**Crystals of 5 elements compared by mean nearest-neighbour distance and density**

For 11 crystals of 5 elements, the following table gives the mean nearest-neighbour distance and density as calculated with PBE+D3(BJ) in VASP.

```
crystal        structure  mean nearest-neighbour distance (Å)  density (g/cm³)
Bi3Sb3Te6Se2S         Cm                                2.992             7.10
Al4B4AsP3N4        P-6m2                                1.829             2.73
GeSnBi2Sb2Te8         Cm                                2.996             7.00
Bi3Sb3Te6SeS2         Cm                                2.975             7.01
SiGe2CN4O2            P1                                1.589             4.06
Bi2SbAsTe3Se3         Pm                                2.885             7.13
Hf2TiSnSe4S4          Cm                                2.524             5.90
ScBiSb2Te3Se3         Pm                                2.811             6.45
GaGeSnSb3Se8          Pm                                2.695             6.19
Re2Mo2TeSe5S2       P3m1                                2.499             8.25
Hf2Ti2Br3N4Cl         Pm                                2.225             5.66
```

The mean nearest-neighbour distance ranges from 1.589 Å for SiGe2CN4O2 up to 2.996 Å for GeSnBi2Sb2Te8. The density and the mean nearest-neighbour distance mostly go up together in this table: a higher density usually comes with a larger mean nearest-neighbour distance. Not every crystal fits, though. Re2Mo2TeSe5S2 has a higher density than GeSnBi2Sb2Te8 (8.25 g/cm³ against 7.00 g/cm³), yet a smaller mean nearest-neighbour distance (2.499 Å against 2.996 Å).